Here we collect formation energy and mean nearest-neighbour distance of 10 crystals of space group I4mm, each value calculated with PET-OMat-S using UPET.

```
crystal,formation energy (eV/atom),mean nearest-neighbour distance (Å)
HfTiSnN3,-0.832,2.22
CdPb2Te2Se,-0.398,3.04
CoNiRuSi6,-0.376,2.35
TiCoNiSi6,-0.374,2.36
Al3IrW,-0.327,2.64
Ge4PbTe3Se2,-0.156,2.78
TaWMo,-0.142,2.76
Ge4SnTe3Se2,-0.140,2.75
Mn2Co3Ni2,0.017,2.47
InFeMo,0.197,2.60
```

For the formation energy, InFeMo leads the table with 0.197 eV/atom, and HfTiSnN3 comes last with -0.832 eV/atom. Comparing the mean nearest-neighbour distance with the formation energy across the table reveals no clear pattern.